# A table of minimum direct gap and mean nearest-neighbour distance for crystals that contain zirconium

We calculated the minimum direct gap and mean nearest-neighbour distance of 11 crystals that contain zirconium with r2SCAN+D3(BJ)-ATM in the unnamed plane-wave code, and the results are listed below. We did not calculate the mean atomic mass. It is simply worked out from the chemical formula. Keep in mind that these calculations say nothing about whether every crystal here can be made, and some are known only on paper.

```
crystal     structure  mean atomic mass (u)  minimum direct gap (eV)  mean nearest-neighbour distance (Å)
Zr2AuIrSn2        R3m                134.84                      1.6                                2.713
ZrPtS4           P2/m                 69.09                      1.2                                2.448
Zr3SnS8          Imm2                 54.07                      0.7                                2.560
Ba2ZrTiO6        Pmm2                 50.97                      3.2                                2.139
Ba3ZrTi2O9       Amm2                 49.53                      2.7                                2.144
Zr3Ge3N8         Imm2                 43.12                      1.6                                1.961
ZrHfTi2O8          Cm                 41.12                      3.9                                1.905
ZrO2           P2_1/c                 41.07                      4.2                                2.086
SrCaZrTiO6      P-42c                 36.28                      3.2                                2.088
Zr2SiGeO8       I-4m2                 34.26                      5.5                                1.756
ZrSiO4           P2/c                 30.55                      4.4                                1.807
```

If you sort the crystals by mean nearest-neighbour distance, the mean atomic mass generally climbs along with it, if not at every single step. SrCaZrTiO6 goes against this: its mean nearest-neighbour distance is larger than that of Zr3Ge3N8 (2.088 Å against 1.961 Å), yet its mean atomic mass is lower (36.28 u against 43.12 u). No crystal here goes above the mean nearest-neighbour distance of Zr2AuIrSn2, which is 2.713 Å, or below that of Zr2SiGeO8, which is 1.756 Å.